## Results for films that contain cobalt: mean nearest-neighbour distance and maximum atomic spin moment

For 16 films that contain cobalt, the table lists mean nearest-neighbour distance and maximum atomic spin moment. These are calculated values, obtained with r2SCAN in the unnamed plane-wave code.

```
crystal            crystal structure                     film  mean nearest-neighbour distance (Å)  max. spin moment of an atom (μB)
CoPt3(111)                Cu3Au type                   11.1 Å                               2.6845                              2.31
Co3Ni2Pt(001)               I4_1/amd                   10.5 Å                               2.4860                              2.19
Co3Ir2(0001)                       –  10 Å, Ir at the surface                               2.4518                              1.99
MnAlCo2(110)                       –  10 Å, Al at the surface                               2.4257                              3.48
TaAlCo2(110)                 Heusler                    4.2 Å                               2.4230                              0.96
FeCo(110)                  CsCl type                    8.0 Å                               2.4145                              3.13
Fe3Co5Pt2(110)                     –  10 Å, Pt at the surface                               2.4143                              3.06
Fe3Co5Mo2(110)                     –  10 Å, Mo at the surface                               2.4031                              3.07
Fe2Co3Ge(10-10)                P-3m1                    6.9 Å                               2.3914                              3.25
FeCo8Ni3(10-10)                P-31m                    7.4 Å                               2.3739                              2.86
Sr2CoCu2S2O2(100)             I4/mmm                    5.7 Å                               2.2244                              2.50
La2CoCuO6(11-20)                 R-3                    5.5 Å                               1.9410                              2.04
TiCoO3(0001)                     R-3                    9.3 Å                               1.8899                              2.53
LiCoF4(010)                   P2_1/c                    9.6 Å                               1.8603                              3.05
CoAs2O6(10-11)                 P-31m                    9.1 Å                               1.8166                              2.67
Zr3FeCo2B3C3(100)                  –  10 Å, Fe at the surface                               1.8144                              2.66
```

As far as this table goes, knowing the maximum atomic spin moment of a crystal tells you little about its mean nearest-neighbour distance. The mean nearest-neighbour distance ranges from 1.8144 Å for Zr3FeCo2B3C3(100) up to 2.6845 Å for CoPt3(111). Although Fe3Co5Pt2(110) and LiCoF4(010) share nearly the same maximum atomic spin moment, 3.06 μB against 3.05 μB, the mean nearest-neighbour distance of Fe3Co5Pt2(110) is 2.4143 Å and that of LiCoF4(010) is 1.8603 Å, a clear difference.